# Crystals that contain sulfur: Young's modulus and density

For 8 crystals that contain sulfur, the Young's modulus and density were calculated with r2SCAN+rVV10 using the unnamed code. The results are given in the table. The mean atomic mass in the table is determined by the composition alone and is not an output of the calculations.

```
crystal        structure  Young's modulus (GPa)  density (g/cm³)  mean atomic mass (u)
Ge2SeS            Pmc2_1                  52.73            4.752                  64.1
W4Te3S5               Cm                  84.93            8.409                 106.5
CdSO4             Pmn2_1                  83.35            4.817                  34.7
WMoTe2S2           P-6m2                  82.78            7.702                  99.9
In2S3               R-3c                  76.01            4.906                  65.2
Mo2TeSeS2            R3m                  85.48            6.293                  77.1
MgZn3Cd2Se3S3       P31m                  58.57            4.640                  64.9
Mo4Te3Se4S          P3m1                  79.89            6.990                  92.9
```

In general, the mean atomic mass is higher where the density is higher. Although the density of CdSO4 (4.817 g/cm³) is higher than that of MgZn3Cd2Se3S3 (4.640 g/cm³), the mean atomic mass of CdSO4 (34.7 u) is lower than that of MgZn3Cd2Se3S3 (64.9 u). Since density is mean atomic mass over volume per atom, MgZn3Cd2Se3S3 is less dense than CdSO4 despite its heavier atoms: they take up more room (23.21 Å³ against 11.98 Å³). Of the crystals in the table, W4Te3S5 has the highest density (8.409 g/cm³) and MgZn3Cd2Se3S3 the lowest density (4.640 g/cm³). Averaged over the 4 crystals that contain tellurium, the density is 7.349 g/cm³, while the other crystals give a mean of 4.779 g/cm³. With density values of 4.752 g/cm³ and 4.817 g/cm³, Ge2SeS and CdSO4 are nearly identical in this respect, yet their mean atomic mass values, 64.1 u and 34.7 u, differ clearly. These results do not show that every listed crystal can be prepared. Some of the structures are hypothetical.